Crystals that contain nickel, calculated volume per atom, transverse speed of sound and minimum optical phonon frequency

Values of volume per atom, transverse speed of sound and minimum optical phonon frequency for 10 crystals that contain nickel follow. They were calculated with MEAM in LAMMPS.

| crystal | volume per atom (Å³) | transverse speed of sound (km/s) | min. optical phonon at Γ (cm⁻¹) |
|---|---|---|---|
| FeCo2Ni2 (I4/mmm) | 11.221 | 3.14 | 117 |
| MnFe2Ni5 (C222) | 11.413 | 2.96 | 127 |
| FeCoNi2 (P4mm) | 11.229 | 2.94 | 116 |
| Mn2CoNi5 (Pmmm) | 11.278 | 2.93 | 142 |
| MnNi3 (Cu3Au type) | 11.289 | 2.90 | 213 |
| Ni3Pd (Pmmn) | 12.077 | 2.79 | 128 |
| Ni2Pd (CdI2 type) | 12.480 | 2.70 | 106 |
| Ni2Pd (Immm) | 12.424 | 2.64 | 158 |
| NiPd (WC type) | 13.212 | 2.53 | 118 |
| NiCu6 (C2/m) | 11.665 | 2.52 | 107 |

The highest transverse speed of sound belongs to FeCo2Ni2, at 3.14 km/s. The lowest transverse speed of sound belongs to NiCu6, at 2.52 km/s. Where the transverse speed of sound is higher, the volume per atom is mostly smaller. The trend does not hold for Ni2Pd (CdI2 type) and NiCu6. Ni2Pd (CdI2 type) has the higher transverse speed of sound, 2.70 km/s against 2.52 km/s, but its volume per atom is larger, 12.480 Å³ against 11.665 Å³. Likewise, MnFe2Ni5 has a higher transverse speed of sound than Mn2CoNi5 (2.96 km/s against 2.93 km/s), and its volume per atom (11.413 Å³) is nonetheless larger than that of Mn2CoNi5 (11.278 Å³). The mean transverse speed of sound is 3.01 km/s among the 3 crystals that contain iron and 2.72 km/s among the others.